### Density of states near the Fermi level and density of crystals that contain arsenic: calculated values

Below are 8 crystals that contain arsenic. Their density of states near the Fermi level and density were computed at the PBEsol level with GPAW.

```
crystal     structure  DOS within 0.2 eV of the Fermi level (states/eV per atom)  density (g/cm³)
BeGeAs2          P3m1                                                       0.07            4.869
Al2BSb2As        P3m1                                                       0.10            4.457
LiAg2As       Heusler                                                       0.14            7.585
TaNb3As2P2       Pmm2                                                       0.17            8.538
Lu2AlAs3        P-6m2                                                       0.18            7.803
GaNi2As        Pmn2_1                                                       0.36            8.222
Zr2SiAs        Pmn2_1                                                       0.44            6.633
MoAs        NiAs type                                                       0.51            8.963
```

The density of states near the Fermi level ranges from 0.07 states/eV per atom for BeGeAs2 to 0.51 states/eV per atom for MoAs. So MoAs has the highest value, and BeGeAs2 has the lowest. There is a general trend between the density and the density of states near the Fermi level. It is not strict, but a higher density mostly means a higher density of states near the Fermi level. An exception to the trend: TaNb3As2P2 has a higher density than Zr2SiAs (8.538 g/cm³ against 6.633 g/cm³), but a lower density of states near the Fermi level (0.17 states/eV per atom against 0.44 states/eV per atom).